### Crystals that contain molybdenum and their formation energy and c-axis phonon-limited resistivity at 300 K

For this table we took 10 crystals that contain molybdenum and ran r2SCAN calculations in the unnamed plane-wave code to get their formation energy and c-axis phonon-limited resistivity at 300 K. Mean atomic mass was taken straight from the formula rather than from the calculations.

| crystal | structure | mean atomic mass (u) | formation energy (eV/atom) | c-axis phonon-limited resistivity at 300 K (μΩ cm) |
|---|---|---|---|---|
| HfMoCO | P3m1 | 76 | −1.072 | 1127.55 |
| TaWMoAs3 | R3 | 114 | −0.255 | 14.37 |
| TaMoN2 | P-6 | 76 | −0.872 | 43.07 |
| Zr2Mo3N5 | P-6m2 | 54 | −0.849 | 119.11 |
| TaPt6Mo | P-6m2 | 181 | −0.500 | 67.55 |
| Nb5Mo3 | P4/mmm | 94 | −0.115 | 9.85 |
| Mo2AsN | P-6m2 | 70 | −0.181 | 20.61 |
| TaMo2 | I4/mmm | 124 | −0.179 | 4.74 |
| Al2Ru3Mo3 | R32 | 81 | −0.211 | 43.40 |
| TaNb2MoC2 | P3m1 | 81 | −0.538 | 20.42 |

The highest c-axis phonon-limited resistivity at 300 K in the table belonged to HfMoCO (1127.55 μΩ cm), and the lowest c-axis phonon-limited resistivity at 300 K belonged to TaMo2 (4.74 μΩ cm). As a tendency rather than a strict rule, the crystals with the higher formation energies had the lower c-axis phonon-limited resistivities at 300 K. Al2Ru3Mo3 and TaNb2MoC2 were among the cases that broke the trend. With −0.211 eV/atom, Al2Ru3Mo3 had a formation energy that was higher than the −0.538 eV/atom of TaNb2MoC2, and still its c-axis phonon-limited resistivity at 300 K of 43.40 μΩ cm was higher than the 20.42 μΩ cm of TaNb2MoC2.